Calculated band gap and formation energy of crystals of space group Cm

This table gives the band gap and formation energy for 18 crystals of space group Cm. The values come from calculations with r2SCAN, done in GPAW 26.7.0. The mean atomic mass follows directly from the formula. No calculation is needed for it.

```
crystal        mean atomic mass (u)  band gap (eV)  formation energy (eV/atom)
Ni3SiSn3                       80.0            0.0                       −0.16
Ge4Sn3Te6Se                   106.5            0.4                       −0.14
NbW2Si5Ge                      74.8            0.0                       −0.29
Mg2ZnCdSe4                     67.8            2.0                       −1.13
ScNb2AlO8                      32.1            3.7                       −3.21
Al8As7P                        48.2            1.8                       −0.65
Mg2Ge2Te3S3                    67.3            0.0                       −0.46
Al5InAs5P                      54.6            1.6                       −0.60
Al4GaSb4As                     74.0            1.1                       −0.33
Al8In2Sb4AsP5                  58.1            0.8                       −0.44
Ta5NbN3                       115.5            0.0                       −1.03
Si3Pb5C2                      114.4            0.0                        0.47
Bi3AsTe5Se                    141.9            0.7                       −0.20
SiGe4Sn5                       91.2            0.0                        0.07
In4AsN3                        72.0            0.0                        0.03
Cd6Se5S                        91.8            1.0                       −0.76
TaSi3C4                        39.2            0.0                        0.45
Si11Ge                         31.8            0.6                        0.02
```

If only the 5 crystals that contain aluminium are counted, the mean band gap is 1.8 eV. The other crystals give a mean of 0.4 eV. Most crystals with a higher formation energy have a smaller band gap. The rule is not strict.

Bi3AsTe5Se and Ta5NbN3 go against this tendency. The formation energy of Bi3AsTe5Se is higher, −0.20 eV/atom against −1.03 eV/atom. Yet its band gap is larger, 0.7 eV against 0.0 eV. Si11Ge and Mg2Ge2Te3S3 also depart from the trend. With 0.02 eV/atom, Si11Ge has a higher formation energy than Mg2Ge2Te3S3, which has −0.46 eV/atom. The band gap of Si11Ge (0.6 eV) is still larger than the band gap of Mg2Ge2Te3S3 (0.0 eV).